Here we give the volume per atom and density of 12 crystals of space group Fm-3m. The values come from PBE calculations in the unnamed code. The mean atomic mass is not a calculated result. It follows from the formula.

```
crystal    volume per atom (Å³)  mean atomic mass (u)  density (g/cm³)
SiTe3                     25.80                   103              6.6
In3P                      24.75                    94              6.3
AuGe7                     19.35                    88              7.6
Al2Pt                     17.52                    83              7.9
NaCaSe6                   39.22                    67              2.8
Rb2NbTlF6                 21.96                    58              4.4
Zn3H                      13.45                    49              6.1
Ca7Ge                     36.43                    44              2.0
CsSi6P8                   22.16                    37              2.7
ScInF6                    17.55                    34              3.2
Li7Sb                     18.84                    21              1.9
NaBe3                     11.94                    13              1.7
```

As a rule, the density is higher where the mean atomic mass is higher. The rule does not always hold. Among the departures from this tendency is SiTe3. Its mean atomic mass of 103 u exceeds the 83 u of Al2Pt, whereas its density (6.6 g/cm³) is lower than the 7.9 g/cm³ found for Al2Pt. Compared with Al2Pt, the crystal SiTe3 has heavier atoms. It is still less dense. The whole reason lies in the volume per atom, which is 25.80 Å³ for SiTe3 and only 17.52 Å³ for Al2Pt. Density is the mean atomic mass divided by that volume. Of all crystals here, Al2Pt has the highest density. Its value is 7.9 g/cm³. The lowest density belongs to NaBe3, with 1.7 g/cm³.